Here are 13 films with (10-10) faces, each with its ionisation energy, surface energy, band gap and electron affinity. The numbers come from calculations with PBEsol, run in GPAW.

```
crystal             crystal structure    film  ionisation energy (eV)  surface energy (J/m²)  band gap (eV)  electron affinity (eV)
AgCl(10-10)                  wurtzite  10.9 Å                   6.400                    0.0            1.5                   4.912
GaInS3(10-10)                     R32   7.4 Å                   6.279                    0.2            1.4                   4.846
CrF3(10-10)                      R-3c   7.1 Å                   6.188                    1.2            0.4                   5.806
CdHgS2(10-10)                  P6_3mc   3.6 Å                   5.545                    0.3            1.3                   4.232
Zn6As3BrCl2(10-10)               P31m   6.2 Å                   5.393                    0.3            1.4                   3.950
GaAs(10-10)                  wurtzite   3.5 Å                   5.320                    0.5            1.7                   3.591
InAs(10-10)                  wurtzite  18.7 Å                   4.848                    0.5            0.3                   4.553
AlSb(10-10)                  wurtzite   7.5 Å                   4.833                    0.6            1.1                   3.734
InSb(10-10)                  wurtzite   8.0 Å                   4.613                    0.4            0.7                   3.942
GaSb(10-10)                  wurtzite  11.2 Å                   4.510                    0.5            0.4                   4.104
CdPbS2(10-10)                    R-3m   3.5 Å                   4.382                    0.5            0.6                   3.790
Li3P(10-10)                  P6_3/mmc   7.3 Å                   3.755                    1.4            0.5                   3.281
Na3Bi(10-10)                 P6_3/mmc   4.7 Å                   2.760                    0.5            0.2                   2.531
```

As a rule, the electron affinity is larger where the ionisation energy is higher. GaAs(10-10) and GaSb(10-10) break the pattern. The ionisation energy of GaAs(10-10), 5.320 eV, is higher than the 4.510 eV of GaSb(10-10). Even so, its electron affinity is smaller: 3.591 eV against 4.104 eV. CrF3(10-10) has the largest electron affinity in the table. The smallest belongs to Na3Bi(10-10).